For 10 crystals that contain molybdenum, the formation energy and volume per atom given below were obtained from r2SCAN+rVV10 calculations carried out in the unnamed code.

| crystal | structure | formation energy (eV/atom) | volume per atom (Å³) |
|---|---|---|---|
| WMoO6 | P4/n | -2.192 | 13.3 |
| WMo2O9 | Cmmm | -2.071 | 14.8 |
| InMoO4 | Cmmm | -2.010 | 11.9 |
| TiMo3S8 | P-6m2 | -1.148 | 18.3 |
| ZrMoTe4 | P-6m2 | -0.565 | 28.3 |
| MoB | I4_1/amd | -0.539 | 10.2 |
| WMoSe4 | P3m1 | -0.421 | 20.3 |
| NbMoTe4 | Cm | -0.413 | 26.1 |
| ReMoS6 | P4/m | -0.338 | 20.4 |
| Ni4Mo | I4/m | -0.041 | 11.2 |

Neither a rising nor a falling trend of the formation energy with the volume per atom can be identified in these data. Separating the 3 crystals that contain oxygen from the others gives mean volumes per atom of 13.3 Å³ and 19.3 Å³, respectively. Among these crystals, ZrMoTe4 has the largest volume per atom (28.3 Å³) and MoB the smallest volume per atom (10.2 Å³).